## Work function, surface energy and density of states near the Fermi level of films with (110) faces that contain titanium

This table covers 18 films with (110) faces that contain titanium. Its columns give the work function, surface energy and density of states near the Fermi level, computed with PBEsol using GPAW 26.7.0.

```
crystal,crystal structure,film,work function (eV),surface energy (J/m²),DOS within 0.2 eV of the Fermi level (states/eV per atom)
TiAu4(110),I4/m,9.1 Å,5.0,1.5,0.756
TiCuRu2(110),P4/mmm,6.5 Å,4.8,2.3,1.155
TiAu2(110),I4/mmm,12.1 Å,4.7,1.4,0.740
TiRu(110),CsCl type,10.8 Å,4.6,2.8,0.678
TiNb(110),I4_1/amd,9.1 Å,4.6,2.1,1.566
TiAlCoNi(110),P4mm,4.1 Å,4.6,1.8,0.795
TiFe2Sn(110),Heusler,8.4 Å,4.4,2.2,1.004
Ti2AlGa(110),Pmmm,4.6 Å,4.4,1.9,1.590
Ti2HgSn(110),Pmmm,4.8 Å,4.3,1.2,1.270
TiMoSi4(110),F222,6.1 Å,4.3,2.6,0.617
TiTaSi2Ge2(110),F222,8.4 Å,4.3,2.3,0.610
Ti2AuPt(110),P4/mmm,8.0 Å,4.2,1.9,1.133
TiNi2W(110),P4/mmm,5.6 Å,4.2,2.7,1.169
TiFeSb(110),half-Heusler,8.3 Å,4.2,1.7,0.821
Ti2ZnAg(110),P4/mmm,8.0 Å,4.0,1.8,1.023
Ti3Co2NiSi3(110),Amm2,3.5 Å,3.8,2.6,0.757
Ti(110),fcc,14.3 Å,3.4,2.1,1.588
TiNbCN(110),P4/mmm,4.3 Å,3.1,1.7,0.407
```

For these crystals, the surface energy and the work function show no clear link.